This table covers 20 crystals of space group Pmm2 that contain sulfur. Their longitudinal speed of sound, transverse speed of sound and mean nearest-neighbour distance were obtained from calculations with Stillinger-Weber in LAMMPS 22 Jul 2025.

| crystal | longitudinal speed of sound (km/s) | transverse speed of sound (km/s) | mean nearest-neighbour distance (Å) |
|---|---|---|---|
| Zn3HgSe2S2 | 4.50 | 2.299 | 2.412 |
| Zn2Cd2SeS3 | 4.88 | 2.626 | 2.423 |
| ZnCdSeS | 4.82 | 2.686 | 2.446 |
| Zn3CdTeSe2S | 4.73 | 2.557 | 2.456 |
| Zn4TeSe2S | 5.04 | 2.625 | 2.458 |
| ZnCdHg2SeS3 | 3.84 | 1.916 | 2.460 |
| Zn2Cd2TeSe2S | 4.41 | 2.412 | 2.501 |
| Cd2Hg2SeS3 | 3.95 | 2.150 | 2.545 |
| Hg4SeS3 | 3.46 | 1.700 | 2.548 |
| Zn2Hg2Te3S | 3.44 | 1.656 | 2.559 |
| CdHgSeS | 3.79 | 2.053 | 2.560 |
| Cd4TeSeS2 | 4.20 | 2.401 | 2.587 |
| Cd3TeSeS | 4.00 | 2.262 | 2.599 |
| Cd6Te2SeS3 | 4.07 | 2.303 | 2.602 |
| CdHgTeS | 3.40 | 1.770 | 2.614 |
| Cd2Hg2Te2SeS | 3.33 | 1.722 | 2.634 |
| Hg4Te2SeS | 2.94 | 1.405 | 2.636 |
| Hg4Te3S | 2.89 | 1.365 | 2.668 |
| Cd4Te3S | 3.66 | 2.002 | 2.672 |
| Cd8Te6SeS | 3.60 | 1.966 | 2.694 |

On the whole, the longitudinal speed of sound increases with the transverse speed of sound, though the trend admits exceptions. One departure from the trend concerns ZnCdSeS and Zn4TeSe2S. The transverse speed of sound is 2.686 km/s for ZnCdSeS and 2.625 km/s for Zn4TeSe2S, while the longitudinal speed of sound is 4.82 km/s and 5.04 km/s respectively, so the longitudinal speed of sound of ZnCdSeS is lower. The 8 crystals that contain zinc have a mean longitudinal speed of sound of 4.46 km/s. For the others, the mean is 3.61 km/s. Such calculations leave open whether each of these crystals can be synthesized. Some of them have been described only theoretically.